For 18 films that contain iron we compute the net spin moment per atom and surface energy with PBE, using VASP 6.6.1, and collect the results in the table below.

| crystal | crystal structure | film | net moment per atom (μB) | surface energy (J/m²) |
|---|---|---|---|---|
| AlFeF5(100) | Immm | 3.6 Å | 0.6 | 0.4 |
| FeSe(10-10) | NiAs type | 6.6 Å | 1.4 | 0.6 |
| Fe2O3(0001) | R-3c | 8.9 Å | 1.2 | 1.1 |
| FeGe(10-10) | P6/mmm | 15.8 Å | 0.8 | 1.3 |
| Fe2As(100) | P4/nmm | 5.5 Å | 1.6 | 1.4 |
| Fe3Ge(111) | Cu3Au type | 10.5 Å | 1.7 | 1.5 |
| FeCu4(10-11) | R-3m | 4.4 Å | 0.6 | 1.6 |
| FePt(10-10) | R-3m | 6.3 Å | 1.7 | 1.8 |
| MnFeCoNi(110) | P4mm | 4.1 Å | 2.2 | 1.9 |
| Fe3Co2Ni(11-20) | P-3m1 | 6.0 Å | 2.1 | 2.1 |
| FeNi6(100) | C2/m | 4.1 Å | 1.0 | 2.2 |
| Fe3Si(110) | Fm-3m | 4.0 Å | 1.7 | 2.2 |
| FeRu(110) | CsCl type | 4.2 Å | 1.4 | 2.2 |
| FeNi2(100) | I4/mmm | 3.8 Å | 1.5 | 2.3 |
| Fe2Co(001) | Fmmm | 12.1 Å | 2.3 | 2.4 |
| MnFe6(100) | C2/m | 4.4 Å | 2.4 | 2.6 |
| FeB(001) | Pnma | 6.0 Å | 0.9 | 2.7 |
| FeCoB2(100) | Pmn2_1 | 6.0 Å | 0.3 | 3.0 |

Among these crystals, FeCoB2(100) has the highest surface energy, 3.0 J/m², and AlFeF5(100) the lowest, 0.4 J/m². The net spin moment per atom does not follow the surface energy in any evident way here. Averaged over the 4 crystals that contain cobalt, the surface energy is 2.4 J/m². For the rest of the table it is 1.7 J/m².